Calculated effective hole mass, band gap, effective electron mass and volume per atom of crystals of four elements

We start with a table of 13 crystals of four elements. Its columns show the effective hole mass, band gap, effective electron mass and volume per atom, each calculated with VASP 6.6.1 at the PBE level.

\begin{tabular}{lrrrrr}
\hline
crystal & structure & hole mass (mₑ) & band gap (eV) & electron mass (mₑ) & volume per atom (Å³) \\
\hline
LuScAl2O6 & Pmma & 1.2 & 3.7 & 1.6 & 9.95 \\
BaHfAl2O6 & R32 & 1.1 & 3.1 & 0.5 & 11.17 \\
BaZrAl2O6 & I-42m & 1.0 & 3.0 & 2.1 & 11.09 \\
Cs3BiSbCl9 & P3m1 & 1.3 & 2.8 & 1.1 & 36.49 \\
Sr2TiSnO6 & Amm2 & 1.2 & 2.4 & 0.5 & 13.23 \\
Mg2Al3InS8 & R-3m & 1.2 & 1.8 & 0.3 & 20.09 \\
Cs3BiSbI9 & P3m1 & 1.3 & 1.8 & 0.3 & 50.33 \\
Mg2ZnBeTe4 & R3m & 0.3 & 1.7 & 0.1 & 30.15 \\
NaCuAg2I4 & P-42m & 0.7 & 1.4 & 0.2 & 35.97 \\
Y2Si3P4O3 & P-42\_1m & 0.9 & 1.3 & 0.6 & 18.44 \\
Zn2BeHgS4 & P3m1 & 0.6 & 1.1 & 0.2 & 20.21 \\
Al5GaIn2N8 & P3m1 & 0.8 & 0.9 & 0.2 & 12.05 \\
Mg5HgTe4Se2 & P3m1 & 0.2 & 0.7 & 0.1 & 32.20 \\
\hline
\end{tabular}

Of the crystals in the table, LuScAl2O6 has the largest band gap, at 3.7 eV, and Mg5HgTe4Se2 has the smallest, at 0.7 eV. There is a tendency here: the larger the band gap, the larger the effective electron mass. It does not hold for every pair. Not every pair follows this. The effective electron mass of Mg2Al3InS8 (0.3 mₑ) is smaller than that of Y2Si3P4O3 (0.6 mₑ), even though Mg2Al3InS8 has a larger band gap, 1.8 eV against 1.3 eV. We see this again for Mg2ZnBeTe4 and Zn2BeHgS4. Here Mg2ZnBeTe4 has the larger band gap, 1.7 eV compared with 1.1 eV for Zn2BeHgS4. Even so, its effective electron mass is smaller, at 0.1 mₑ as opposed to 0.2 mₑ.

With PBE, calculated band gaps usually come out smaller than the measured values. Keep in mind that volumes from PBE tend to be a little larger than measured, which makes the densities slightly too low.